**Comparing Young's modulus, entropy at 298 K and Poisson's ratio across crystals that contain vanadium**

Below are 17 crystals that contain vanadium. Their Young's modulus, entropy at 298 K and Poisson's ratio come from calculations with PET-OMAD-S in UPET.

```json
[
  {"crystal": "Ta3V (Fm-3m)", "Young's modulus (GPa)": 66.25, "entropy at 298 K (J/(K·mol of atoms))": 40, "Poisson's ratio": 0.44},
  {"crystal": "TaV (CsCl type)", "Young's modulus (GPa)": 71.66, "entropy at 298 K (J/(K·mol of atoms))": 37, "Poisson's ratio": 0.43},
  {"crystal": "NbV (CsCl type)", "Young's modulus (GPa)": 40.38, "entropy at 298 K (J/(K·mol of atoms))": 35, "Poisson's ratio": 0.46},
  {"crystal": "VPd2 (Immm)", "Young's modulus (GPa)": 233.49, "entropy at 298 K (J/(K·mol of atoms))": 31, "Poisson's ratio": 0.32},
  {"crystal": "VZn3 (Cu3Au type)", "Young's modulus (GPa)": 175.20, "entropy at 298 K (J/(K·mol of atoms))": 31, "Poisson's ratio": 0.28},
  {"crystal": "V3W (Fm-3m)", "Young's modulus (GPa)": 87.72, "entropy at 298 K (J/(K·mol of atoms))": 30, "Poisson's ratio": 0.43},
  {"crystal": "VW (Fd-3m)", "Young's modulus (GPa)": 176.95, "entropy at 298 K (J/(K·mol of atoms))": 30, "Poisson's ratio": 0.37},
  {"crystal": "V2Sn (I4/mmm)", "Young's modulus (GPa)": 177.66, "entropy at 298 K (J/(K·mol of atoms))": 30, "Poisson's ratio": 0.30},
  {"crystal": "V3Mo (Fm-3m)", "Young's modulus (GPa)": 71.97, "entropy at 298 K (J/(K·mol of atoms))": 29, "Poisson's ratio": 0.44},
  {"crystal": "VFeSb (half-Heusler)", "Young's modulus (GPa)": 120.24, "entropy at 298 K (J/(K·mol of atoms))": 28, "Poisson's ratio": 0.37},
  {"crystal": "VAl3 (I4/mmm)", "Young's modulus (GPa)": 216.80, "entropy at 298 K (J/(K·mol of atoms))": 21, "Poisson's ratio": 0.19},
  {"crystal": "LaYV2O8 (I-4m2)", "Young's modulus (GPa)": 115.54, "entropy at 298 K (J/(K·mol of atoms))": 21, "Poisson's ratio": 0.33},
  {"crystal": "LuYV2O8 (I-4m2)", "Young's modulus (GPa)": 134.21, "entropy at 298 K (J/(K·mol of atoms))": 21, "Poisson's ratio": 0.32},
  {"crystal": "VP (NiAs type)", "Young's modulus (GPa)": 295.27, "entropy at 298 K (J/(K·mol of atoms))": 19, "Poisson's ratio": 0.21},
  {"crystal": "Ti2VC3 (I4/mmm)", "Young's modulus (GPa)": 397.99, "entropy at 298 K (J/(K·mol of atoms))": 14, "Poisson's ratio": 0.24},
  {"crystal": "TaV2B6 (R-3m)", "Young's modulus (GPa)": 505.06, "entropy at 298 K (J/(K·mol of atoms))": 13, "Poisson's ratio": 0.18},
  {"crystal": "ZrV2B6 (R-3m)", "Young's modulus (GPa)": 491.55, "entropy at 298 K (J/(K·mol of atoms))": 11, "Poisson's ratio": 0.15}
]
```

The Young's modulus and the Poisson's ratio tend to move in opposite directions. A crystal with a higher Young's modulus usually has a lower Poisson's ratio. VPd2 and VZn3 go against this trend. The Young's modulus of VPd2 is higher (233.49 GPa against 175.20 GPa). But its Poisson's ratio is higher (0.32 against 0.28). The Poisson's ratio is highest for NbV, at 0.46. It is lowest for ZrV2B6, at 0.15.